For 8 crystals of space group R-3m that contain sulfur, the band gaps were calculated with LDA using Elk, and the results are collected in the following table. The crystal structures were not relaxed with the method used for the properties but, in a preceding step, with PBEsol. Unlike the other columns, the mean atomic mass does not come from the calculations. It is fixed by the formula of each crystal.

<table>
<tr><th>crystal</th><th>band gap (eV)</th><th>mean atomic mass (u)</th></tr>
<tr><td>RbLaS2</td><td>2.441</td><td>72</td></tr>
<tr><td>RbYS2</td><td>2.066</td><td>60</td></tr>
<tr><td>RbScS2</td><td>1.530</td><td>49</td></tr>
<tr><td>InTlS2</td><td>0.314</td><td>96</td></tr>
<tr><td>AgBiS2</td><td>0.302</td><td>95</td></tr>
<tr><td>Sn2SeS</td><td>0.000</td><td>87</td></tr>
<tr><td>InAgS2</td><td>0.000</td><td>72</td></tr>
<tr><td>NaVS2</td><td>0.000</td><td>35</td></tr>
</table>

Comparing the band gap with the mean atomic mass across the table reveals no clear trend. For RbScS2 1.530 eV, RbYS2 2.066 eV, RbLaS2 2.441 eV, each step down the group of the varying element raises the band gap. The 3 crystals that contain rubidium have a mean band gap of 2.012 eV, while the mean for the remaining crystals is 0.123 eV.